Using VASP, I obtained the volume per atom, electronic permittivity and static permittivity of 7 crystals that contain scandium at the PBE level. These calculated values are listed in the table.

| crystal | volume per atom (Å³) | electronic relative permittivity | static relative permittivity |
|---|---|---|---|
| ScTlS2 (P6_3/mmc) | 23.5 | 8.655 | 30.47 |
| NaScPBr (R3m) | 23.8 | 6.536 | 16.53 |
| ScAlGaInN4 (Pm) | 13.1 | 6.255 | 12.09 |
| ScAl2InN4 (Pm) | 12.9 | 5.923 | 11.77 |
| ScAlN2 (Cm) | 12.3 | 5.851 | 12.94 |
| ScTaO4 (P2/c) | 12.0 | 5.078 | 25.03 |
| ScPO4 (I4_1/amd) | 10.8 | 3.801 | 12.26 |

The calculated volume per atom is smallest for ScPO4, with 10.8 Å³, and largest for NaScPBr, with 23.8 Å³. The volume per atom and the electronic permittivity broadly go together in this table. A larger volume per atom usually comes with a higher electronic permittivity.

The trend breaks down for NaScPBr relative to ScTlS2. Its volume per atom is larger, at 23.8 Å³ against 23.5 Å³, but its electronic permittivity is lower, at 6.536 against 8.655. The 3 crystals that contain aluminium have a mean volume per atom of 12.8 Å³, compared with 17.5 Å³ for the remaining ones. I find a clear difference in electronic permittivity between ScTlS2 and NaScPBr, 8.655 against 6.536, even though their volumes per atom are close at 23.5 Å³ and 23.8 Å³.